# Calculated minimum direct gap, volume per atom and density of crystals that contain gallium

Here we collect calculated minimum direct gap, volume per atom and density for 13 crystals that contain gallium. The calculations used PBEsol and were run in VASP. Keep in mind that the mean atomic mass is taken from the formula and is not an outcome of the calculations.

```
crystal      structure  mean atomic mass (u)  minimum direct gap (eV)  volume per atom (Å³)  density (g/cm³)
Ga2Tl2Te3Se       Fmm2                 126.2                      0.2                 28.54              7.3
AlGa3Sb4          Pmm2                  90.4                      0.3                 28.75              5.2
Ga5InAs6            Cm                  76.1                      0.2                 23.58              5.4
AlGaP2Se8           C2                  65.9                      1.4                 24.86              4.4
Ga3SbN2         Cmc2_1                  59.8                      1.1                 15.50              6.4
Ga2AsN              Cm                  57.1                      0.4                 16.33              5.8
Cs2GaAgF6        Fm-3m                  55.7                      2.5                 16.76              5.5
YZnGaO4            R3m                  41.1                      2.5                 12.25              5.6
Al4GaInP6         P3m1                  39.9                      1.4                 21.17              3.1
Al3GaAsP3           Cm                  39.8                      1.6                 20.97              3.2
GaAlP2            Ima2                  39.7                      1.5                 20.30              3.2
AlGa4N5           R-3m                  37.6                      1.6                  9.19              6.8
Al3GaP4           Amm2                  34.3                      1.5                 20.39              2.8
```

Crystals with a higher mean atomic mass mostly have a smaller minimum direct gap, though this is a tendency and not a strict rule. The trend does not hold for Cs2GaAgF6 and GaAlP2. The mean atomic mass is 55.7 u for Cs2GaAgF6 and 39.7 u for GaAlP2, while the minimum direct gap is 2.5 eV and 1.5 eV respectively, so the minimum direct gap of Cs2GaAgF6 is larger.